For 9 crystals that contain zinc, band gaps were calculated with PBEsol+D3(BJ) using PySCF. The results are given below. The geometries are those obtained from an earlier relaxation with r2SCAN. The mean atomic mass follows from the chemical formula and is therefore not an output of the calculations. As is usual for PBEsol+D3(BJ), the calculated band gaps are expected to be smaller than measured ones.

| crystal | mean atomic mass (u) | band gap (eV) |
|---|---|---|
| LiZnN (half-Heusler) | 28.78 | 0.58 |
| LiZnP (half-Heusler) | 34.43 | 1.19 |
| ZnTe (P6_3mc) | 96.49 | 1.18 |
| ZnTe (wurtzite) | 96.49 | 1.18 |
| ZnS (wurtzite) | 48.72 | 2.02 |
| LiZnSb (half-Heusler) | 64.69 | 0.65 |
| LiZnAs (half-Heusler) | 49.08 | 0.58 |
| ZnSiAs2 (I-42d) | 60.83 | 1.08 |
| ZnSe (wurtzite) | 72.18 | 1.17 |

In this set of crystals, band gap shows no clear dependence on mean atomic mass. The 4 crystals that contain lithium have a mean band gap of 0.75 eV. The others have a mean of 1.33 eV.